# Calculated effective hole mass and band gap of crystals that contain arsenic

The table lists the effective hole mass and band gap of 15 crystals that contain arsenic, calculated with SCAN in VASP. The geometries come from a prior relaxation with r2SCAN. Unlike the calculated columns, the mean atomic mass comes from the formula.

| crystal | structure | hole mass (mₑ) | band gap (eV) | mean atomic mass (u) |
|---|---|---|---|---|
| Ag6AsPSe8 | Pm | 1.07 | 0.44 | 86.6 |
| AlGa5In2As8 | Cm | 0.07 | 0.30 | 75.3 |
| Al3Ga3In2As8 | C2 | 0.15 | 0.75 | 69.9 |
| Al4Sb3As | R3m | 0.20 | 0.73 | 68.5 |
| Al3Sb2As | Cc | 0.21 | 1.41 | 66.6 |
| Al4CdAs4Te | R3m | 0.37 | 1.00 | 64.8 |
| Al4CdAs4Se | R3m | 0.29 | 1.88 | 59.9 |
| Al3Ga3SbAs3P2 | Cm | 0.23 | 0.93 | 58.2 |
| Ca8BiAs3O2 | Amm2 | 0.32 | 1.48 | 56.2 |
| SnAs2H5CI3 | Amm2 | 0.84 | 0.89 | 55.5 |
| Al4CdAs4S | R3m | 0.31 | 1.91 | 55.2 |
| Al5GaSbAs3P2 | Cm | 0.30 | 1.16 | 51.1 |
| TaNb2AsO10 | Pm | 1.71 | 0.60 | 43.0 |
| SiSbAsO7 | P6_3 | 2.70 | 2.90 | 33.7 |
| CrAsO4 | Cmcm | 2.17 | 1.70 | 31.8 |

- The effective hole mass is largest for SiSbAsO7, at 2.70 mₑ, and smallest for AlGa5In2As8, at 0.07 mₑ.
- Crystals with a higher mean atomic mass tend to have a smaller effective hole mass.
- The trend does not hold for Ag6AsPSe8 and Al3Ga3SbAs3P2, among others: Ag6AsPSe8 has the higher mean atomic mass of the two (86.6 u against 58.2 u) but a larger effective hole mass (1.07 mₑ against 0.23 mₑ).
- The series Al4CdAs4S 0.31 mₑ, Al4CdAs4Se 0.29 mₑ, Al4CdAs4Te 0.37 mₑ shows no steady trend in effective hole mass as the element moves down its group.
- Averaged over the 4 crystals that contain oxygen, the effective hole mass is 1.73 mₑ, against 0.37 mₑ for the rest.